We calculated the effective hole mass, band gap and mean nearest-neighbour distance of 8 crystals that contain lithium with r2SCAN as implemented in the unnamed plane-wave code, and the values are collected in the table.

```
crystal      structure  hole mass (mₑ)  band gap (eV)  mean nearest-neighbour distance (Å)
LiCSN              R3m             1.4           4.77                               1.4757
NaLi3H8N4           C2             2.9           3.17                               1.3030
Li2Al2Te3Se         C2             0.5           2.81                               2.5347
LiTaO3            R-3c             1.7           3.78                               1.9676
LiAuTe            Fddd             0.6           1.51                               2.6761
Li9Bi2Sb          Immm             0.3           0.85                               2.8568
LiNbO2        P6_3/mmc             0.7           1.84                               2.1181
LiScO2        P6_3/mmc             1.2           4.34                               1.8543
```

On the whole, the mean nearest-neighbour distance and the effective hole mass moved in opposite directions: crystals whose mean nearest-neighbour distance was larger mostly had a smaller effective hole mass. For LiTaO3 and LiCSN, the relation was reversed: LiTaO3 had the larger mean nearest-neighbour distance (1.9676 Å, compared with 1.4757 Å), yet its effective hole mass (1.7 mₑ) was larger than that of LiCSN (1.4 mₑ).